## Calculated mean nearest-neighbour distance, minimum direct gap and density of crystals that contain tin

The table below gives calculated values of the mean nearest-neighbour distance, minimum direct gap and density for 7 crystals that contain tin. All calculations used rSCAN as implemented in VASP.

| crystal | structure | mean nearest-neighbour distance (Å) | minimum direct gap (eV) | density (g/cm³) |
|---|---|---|---|---|
| SnSiO4 | I-4 | 1.6730 | 4.19 | 3.271 |
| Hf2SnO6 | Immm | 2.1742 | 2.64 | 9.859 |
| SnO2 | Pbca | 2.0415 | 1.99 | 6.639 |
| Si4Ge5Sn | I-4 | 2.4274 | 1.49 | 4.351 |
| SiSn | zinc blende | 2.6096 | 0.95 | 4.455 |
| SnSe2 | Fd-3m | 2.7215 | 0.78 | 5.625 |
| NaSnSb | P6_3mc | 3.0311 | 0.49 | 4.562 |

Across the table, minimum direct gap and mean nearest-neighbour distance broadly move in opposite directions. For Hf2SnO6 and SnO2, the trend does not hold: the minimum direct gap is 2.64 eV for Hf2SnO6 and 1.99 eV for SnO2, whereas the mean nearest-neighbour distance is 2.1742 Å and 2.0415 Å, respectively, so the mean nearest-neighbour distance of Hf2SnO6 is larger. A mean minimum direct gap of 2.94 eV is found for the 3 crystals that contain oxygen, and one of 0.93 eV for all others.